Below are 9 crystals of four elements with their effective electron mass and band gap, as calculated using GPAW with PBE. The column for mean atomic mass follows from each formula and is not an output of the calculations.

| crystal | structure | electron mass (mₑ) | mean atomic mass (u) | band gap (eV) |
|---|---|---|---|---|
| Mg4SiGeO8 | P3m1 | 0.413 | 23.28 | 3.76 |
| ZrHfSi8C10 | Cm | 0.361 | 30.73 | 0.76 |
| Hf2SiGeO8 | Cmm2 | 0.535 | 48.81 | 2.60 |
| Sr2HfTiO6 | Fm-3m | 0.653 | 49.76 | 2.51 |
| Sr2ZrHfO6 | I4/m | 0.672 | 54.09 | 3.84 |
| BaCaHf2O6 | P4mm | 0.566 | 63.04 | 3.45 |
| MgCd3Se2S2 | Cmm2 | 0.131 | 72.95 | 1.18 |
| MgZnHgTe3 | P3m1 | 0.051 | 112.18 | 0.42 |
| Tl9Sb2AsS9 | P3m1 | 0.565 | 116.50 | 1.50 |

At the top of the effective electron mass range sits Sr2ZrHfO6 with 0.672 mₑ. At the bottom is MgZnHgTe3 with 0.051 mₑ. By and large, band gap increases along with effective electron mass across these crystals. Compare Sr2HfTiO6 with Mg4SiGeO8. The effective electron mass of Sr2HfTiO6 is larger (0.653 mₑ against 0.413 mₑ), yet its band gap (2.51 eV) is smaller than that of Mg4SiGeO8 (3.76 eV). Mean effective electron mass: 0.198 mₑ for the 3 crystals that contain magnesium, 0.559 mₑ for all others. Close in effective electron mass (0.566 mₑ vs. 0.565 mₑ), BaCaHf2O6 and Tl9Sb2AsS9 still differ clearly in band gap: 3.45 eV against 1.50 eV.